### Crystals that contain arsenic, density, formation energy and mean nearest-neighbour distance

Below are density, formation energy and mean nearest-neighbour distance for 13 crystals that contain arsenic. The values were computed with PET-OMat-S, using UPET 0.3.1.

```
crystal,density (g/cm³),formation energy (eV/atom),mean nearest-neighbour distance (Å)
ScPd7As2 (I4/mmm),9.326,-0.59,2.60
AlGa5Sb3As2P (Pm),4.856,-0.23,2.51
Ga3AlAs4 (Cc),4.685,-0.36,2.48
K4ZnAs2 (C222_1),2.535,-0.44,2.96
Ga4SbAs2P (Amm2),4.907,-0.26,2.46
GaAlAs2 (Cm),4.325,-0.40,2.48
Ga4SbAs2P (P-42m),4.917,-0.27,2.48
AlBiAsP (P3m1),5.021,-0.09,2.54
Al3Ga3Sb4As2 (Cm),4.612,-0.22,2.56
Na2Re2AsP (P4mm),7.625,-0.14,2.64
Al2CuAsS2 (I-4m2),3.512,-0.67,2.34
Ga4SbAs2P (Pmm2),4.935,-0.28,2.47
Al2Ga2SbAs3 (Cm),4.460,-0.33,2.51
```

Of the crystals listed, K4ZnAs2 has the largest mean nearest-neighbour distance and Al2CuAsS2 the smallest. Formation energy and mean nearest-neighbour distance show no clear relation in this table.